The table below contains 13 films that contain nickel, together with their work function and density of states near the Fermi level as calculated in SIESTA with PW91. The crystal structures had been relaxed with PBE before these calculations.

| crystal | crystal structure | film | work function (eV) | DOS within 0.2 eV of the Fermi level (states/eV per atom) |
|---|---|---|---|---|
| NiSi(001) | P2_13 | 6.8 Å | 4.52 | 0.4 |
| La2NiS4(100) | I4/mmm | 9.4 Å | 5.03 | 0.5 |
| NiRuSi4(101) | P4/mmm | 12.8 Å | 4.93 | 0.4 |
| NiPdGe2(100) | Pmn2_1 | 5.4 Å | 4.30 | 0.4 |
| La2AlGa3Ni2(100) | Cmmm | 10.6 Å | 3.53 | 1.0 |
| CoNi2Si6(100) | I4/mmm | 5.7 Å | 4.87 | 0.5 |
| LaNiSi(110) | I4_1md | 4.4 Å | 2.63 | 0.9 |
| Fe2Ni9Pt(0001) | P-3m1 | 18.6 Å | 4.94 | 1.1 |
| CoNiSi4(101) | P4/mmm | 9.3 Å | 4.96 | 0.2 |
| FeCoNi(11-20) | P3m1 | 5.0 Å | 3.98 | 1.2 |
| Ti2CoNiSi2(100) | Pmn2_1 | 5.5 Å | 4.20 | 1.0 |
| Ni3Pt(111) | Cu3Au type | 8.4 Å | 4.97 | 1.7 |
| Sc2Ni2Sn(100) | P4/mbm | 3.6 Å | 2.76 | 0.8 |

In this set of crystals, the work function does not follow the density of states near the Fermi level in any recognizable way.